### Data set of density and mean nearest-neighbour distance for crystals of four elements

The density and mean nearest-neighbour distance given here for 14 crystals of four elements were obtained by calculation, using CHGNet 0.3.0+D3(BJ) as implemented in the chgnet package. The mean atomic mass in the table is not a result of the calculations. It follows directly from the chemical formula.

| crystal | density (g/cm³) | mean atomic mass (u) | mean nearest-neighbour distance (Å) |
|---|---|---|---|
| Li2BeSiO4 (Pc) | 2.73 | 14 | 1.7127 |
| K2AgBiCl6 (Fm-3m) | 3.35 | 61 | 2.8587 |
| Cs2NaInCl6 (Fm-3m) | 3.46 | 62 | 2.8006 |
| Rb12IBr10Cl (C2/m) | 3.87 | 83 | 3.5296 |
| Al4Te2SeS (P3m1) | 3.89 | 59 | 2.5079 |
| ScAl4InN6 (Cm) | 4.16 | 29 | 1.9302 |
| Cs2AgBiCl6 (Fm-3m) | 4.23 | 80 | 2.9040 |
| Ca2ScSbO6 (I4/m) | 4.59 | 34 | 2.0865 |
| ZrHfSi2O8 (Pm) | 5.80 | 38 | 1.7417 |
| Sc3AlIn2N6 (C2/m) | 5.90 | 40 | 2.1486 |
| MgCdSnO3 (P4mm) | 6.10 | 51 | 2.1272 |
| BiSbS2I2 (Pmc2_1) | 6.20 | 108 | 2.8090 |
| WMoSe2S2 (P3m1) | 7.45 | 84 | 2.4524 |
| LaAl2BiO6 (R32) | 7.60 | 50 | 2.0156 |

There is a tendency, with some exceptions, for the mean nearest-neighbour distance to be larger in crystals where the mean atomic mass is higher. WMoSe2S2 and K2AgBiCl6 go against this tendency. The mean atomic mass of WMoSe2S2 (84 u) is higher than that of K2AgBiCl6 (61 u), yet its mean nearest-neighbour distance (2.4524 Å) is smaller than the mean nearest-neighbour distance of K2AgBiCl6 (2.8587 Å). The largest mean nearest-neighbour distance in the table belongs to Rb12IBr10Cl, at 3.5296 Å. The smallest belongs to Li2BeSiO4, at 1.7127 Å.